For 7 films that contain palladium we give the density of states near the Fermi level and mean nearest-neighbour distance. All values were computed with rev-vdW-DF2 using CP2K.

```
crystal         crystal structure                     film  DOS within 0.2 eV of the Fermi level (states/eV per atom)  mean nearest-neighbour distance (Å)
PdTe(10-10)             NiAs type                   10.8 Å                                                        0.5                                 2.80
PdPtSi2(100)               Pmn2_1                    3.5 Å                                                        0.6                                 2.45
PdSn(010)                    Pnma                    7.9 Å                                                        0.5                                 2.71
PdTeSe(11-20)                P3m1                    7.8 Å                                                        0.6                                 2.60
HfPdBi(110)                  I4mm                   11.9 Å                                                        0.7                                 2.83
BaPdAs(11-20)               P-6m2                    6.5 Å                                                        1.1                                 2.78
Ti5Ni3Pd2(010)                  –  10 Å, Pd at the surface                                                        1.3                                 2.49
```

HfPdBi(110) has the largest mean nearest-neighbour distance in the table (2.83 Å) and PdPtSi2(100) the smallest (2.45 Å). The mean nearest-neighbour distance and the density of states near the Fermi level appear unrelated for these crystals.